We look at 7 crystals that contain lanthanum in this table. The minimum optical phonon frequency, elastic constant C11, shear modulus and mean nearest-neighbour distance were calculated with MACE-MPA-0, using MACE.

```
crystal             min. optical phonon at Γ (cm⁻¹)  C11 (GPa)  shear modulus (GPa)  mean nearest-neighbour distance (Å)
LaGd3S6 (P3m1)                                   44      96.12                   18                                2.788
LaMg2Al3 (P6/mmm)                                83     102.01                   38                                2.910
La4InTe3 (I4/mmm)                                50     122.29                   23                                3.250
LaZnRu2 (P6_3/mmc)                               28     153.42                   14                                2.760
LaGa2BiO6 (P-3m1)                                62     158.39                   46                                2.034
LaCuPO (R-3m)                                    75     174.09                   47                                2.367
LaV2AgO6 (P4/mmm)                              -173     254.50                   60                                2.096
```

The elastic constant C11 spans a range from 96.12 GPa for LaGd3S6 to 254.50 GPa for LaV2AgO6. Compare the shear modulus with the elastic constant C11. On the whole, a higher shear modulus comes with a higher elastic constant C11.

The tendency does not always hold. For LaMg2Al3 the shear modulus is 38 GPa, for LaZnRu2 it is 14 GPa. The elastic constant C11 of LaMg2Al3 is 102.01 GPa, which is lower than the 153.42 GPa of LaZnRu2. The 3 crystals that contain oxygen have a mean elastic constant C11 of 195.66 GPa. For the others the mean is 118.46 GPa. A quick word on the phonon table. Negative entries are not real negative frequencies. They mark imaginary ones, and those show that this form of the structure is not stable. A calculated crystal is not always a real one. Calculations of this kind do not show whether all of these can be made, and some exist only on paper.